## Effective electron mass, density, band gap and lattice parameter a for crystals of space group C2 that contain sulfur

Below are effective electron mass, density, band gap and lattice parameter a for 7 crystals of space group C2 that contain sulfur. The values were computed with PBE, using SIESTA 5.4.2. Measured volumes are usually slightly smaller than those from PBE, so the densities here are likely slightly too low.

| crystal | electron mass (mₑ) | density (g/cm³) | band gap (eV) | a (Å) |
|---|---|---|---|---|
| SiGe2SnS8 | 0.487 | 2.97 | 1.4 | 8.591 |
| Na4SiCS6 | 1.062 | 1.96 | 1.4 | 11.076 |
| SiSn3S8 | 0.422 | 3.19 | 1.4 | 8.857 |
| Li4C2SO5 | 1.931 | 2.00 | 3.6 | 8.988 |
| Sc4Se2SO3 | 1.764 | 4.08 | 0.8 | 10.219 |
| Li4SiCS6 | 1.201 | 1.86 | 1.2 | 11.927 |
| Si2SnS6 | 0.476 | 2.79 | 1.2 | 11.001 |

In most cases, the higher the density, the smaller the lattice parameter a. The tendency does not hold for Sc4Se2SO3 and SiGe2SnS8. Although the density of Sc4Se2SO3 (4.08 g/cm³) is higher than that of SiGe2SnS8 (2.97 g/cm³), its lattice parameter a (10.219 Å) is larger than that of SiGe2SnS8 (8.591 Å). Lattice parameter a ranges from 8.591 Å for SiGe2SnS8 to 11.927 Å for Li4SiCS6.